**Calculated densities of states near the Fermi level of crystals of space group P3m1**

Set: 7 crystals of space group P3m1. Quantities: densities of states near the Fermi level. Source: LDA calculations in Quantum ESPRESSO 7.5. The input structures had been relaxed with PBE+D3(BJ) first. The column of mean atomic mass needs no calculation. The formula fixes it. Not every crystal here is known to be makeable. Some exist only on paper. These calculations do not settle that question.

```
crystal,DOS within 0.2 eV of the Fermi level (states/eV per atom),mean atomic mass (u)
ReMoSe3S,0.6,91.86
ZrHfNbS6,0.3,61.66
NbWSeS3,0.5,75.32
Li2Ga2TeSe3,0.4,64.73
ZrHfNbSe6,0.4,92.94
ZrHfNbTe6,0.5,125.36
HfWSe3S,0.2,105.22
```

In this set, the mean atomic mass does not follow the density of states near the Fermi level. Top of the range in density of states near the Fermi level: ReMoSe3S, 0.6 states/eV per atom. Bottom: HfWSe3S, 0.2 states/eV per atom.